## Volume per atom and maximum atomic spin moment in a set of crystals that contain sodium

For 11 crystals that contain sodium, the volume per atom and maximum atomic spin moment were calculated with PBEsol, using VASP, and the results are collected in the following table.

| crystal | structure | volume per atom (Å³) | max. spin moment of an atom (μB) |
|---|---|---|---|
| NaMnAs | P4/nmm | 19.008 | 3.32 |
| NaSmNi4Si2 | P-6m2 | 16.645 | 5.39 |
| NaCrF4 | Cmmm | 12.716 | 2.81 |
| NaNdTa2O6 | Fm-3m | 12.630 | 3.34 |
| Na2CrPdF7 | Imma | 13.129 | 2.67 |
| CsNaMnF6 | F-43m | 16.903 | 2.70 |
| NaLiFe2Bi2 | P4mm | 21.398 | 2.51 |
| Na2ReCl6 | Fm-3m | 24.297 | 2.29 |
| NaTiSe2 | R-3m | 20.283 | 0.41 |
| Na2Ta3MnO8 | R3m | 12.386 | 4.08 |
| KNa2CoF6 | Fm-3m | 16.074 | 3.10 |

The maximum atomic spin moment is largest for NaSmNi4Si2, at 5.39 μB, and smallest for NaTiSe2, at 0.41 μB. In general, a larger volume per atom goes together with a smaller maximum atomic spin moment. Compare NaMnAs with Na2CrPdF7. The volume per atom is larger for NaMnAs (19.008 Å³, against 13.129 Å³), while the maximum atomic spin moment of NaMnAs is larger (3.32 μB, against 2.67 μB). NaSmNi4Si2 (volume per atom 16.645 Å³, maximum atomic spin moment 5.39 μB) and CsNaMnF6 (volume per atom 16.903 Å³, maximum atomic spin moment 2.70 μB) agree closely in the first property and differ clearly in the second.